Calculated values of densities for 15 crystals that contain nitrogen follow. Method: r2SCAN. Program: VASP. Mean atomic masses follow from the formulas, not from the calculations.

<table>
<tr><th>crystal</th><th>structure</th><th>density (g/cm³)</th><th>mean atomic mass (u)</th></tr>
<tr><td>Mg3ZnSi2Ge2N8</td><td>P1</td><td>4.24</td><td>28.24</td></tr>
<tr><td>Ti3V2N5</td><td>R-3m</td><td>5.72</td><td>31.55</td></tr>
<tr><td>YSc4AlIn2N8</td><td>C2/m</td><td>5.59</td><td>39.84</td></tr>
<tr><td>Zr3Ge3N8</td><td>R-3m</td><td>5.99</td><td>43.12</td></tr>
<tr><td>Y3ScGa2N6</td><td>C2/m</td><td>5.97</td><td>44.60</td></tr>
<tr><td>AlGa5As2N4</td><td>P3m1</td><td>5.48</td><td>48.46</td></tr>
<tr><td>TiNb4N5</td><td>I4/mmm</td><td>7.73</td><td>48.95</td></tr>
<tr><td>Zr5TiN6</td><td>P-6m2</td><td>6.97</td><td>49.00</td></tr>
<tr><td>YScIn2N4</td><td>I-4m2</td><td>6.73</td><td>52.44</td></tr>
<tr><td>TaNb3V2N6</td><td>P3m1</td><td>8.81</td><td>53.80</td></tr>
<tr><td>TaNb4VN6</td><td>P-62m</td><td>9.06</td><td>57.30</td></tr>
<tr><td>TiWN2</td><td>P-6</td><td>10.23</td><td>64.93</td></tr>
<tr><td>ZrHf2TiN4</td><td>C2/m</td><td>10.20</td><td>69.01</td></tr>
<tr><td>TiW3N4</td><td>P3m1</td><td>11.50</td><td>81.93</td></tr>
<tr><td>TaNbW2C2N2</td><td>Pm</td><td>13.50</td><td>86.70</td></tr>
</table>

Where the density is higher, the mean atomic mass is mostly higher as well. Ti3V2N5 and AlGa5As2N4 run against the tendency. Ti3V2N5 has the higher density, 5.72 g/cm³ against 5.48 g/cm³, yet the lower mean atomic mass, 31.55 u against 48.46 u. Although its atoms are heavier, AlGa5As2N4 is the less dense of the two because they take up more room: 14.671 Å³ per atom against 9.167 Å³ for Ti3V2N5. The density averages 11.74 g/cm³ among the 3 crystals that contain tungsten and 6.87 g/cm³ among the others.